### Computed defect formation energy and gap between filled and empty levels for point defects in crystals that contain lithium

For 7 point defects in crystals that contain lithium, the defect formation energy and gap between filled and empty levels were calculated with PBEsol. The calculations were performed with Quantum ESPRESSO, and the results are collected in the table.

| crystal | crystal structure | defect | defect formation energy (eV) | gap between filled and empty levels (eV) |
|---|---|---|---|---|
| Li8P2BrCl | P2/m | P vacancy (site 2 of 2), cell of 23 atoms | 3.448 | 0.00 |
| LiAlO2 | R-3m | F interstitial, −0.75% biaxial strain in the (0001) plane, cell of 29 atoms | 2.436 | 1.21 |
| LiBO2 | P2_1/c | O vacancy (3-fold site), cell of 31 atoms | 6.073 | 3.57 |
| BaLi2Ta2O7 | I4/mmm | Ta interstitial, cell of 25 atoms | 2.384 | 0.00 |
| LiH | R-3m | H vacancy, −2.4% biaxial strain in the (111) plane, cell of 53 atoms | 1.508 | 0.70 |
| Li2BiSbO6 | R3 | Sb interstitial, cell of 41 atoms | -2.364 | 0.21 |
| BaLi4P2 | I4_1/amd | Li-on-P antisite, cell of 28 atoms | 3.928 | 0.00 |

No clear relation between the gap between filled and empty levels and the defect formation energy is apparent in this table.

Only neutral defects were considered, with energies referenced to the pure elements as the source and sink of atoms.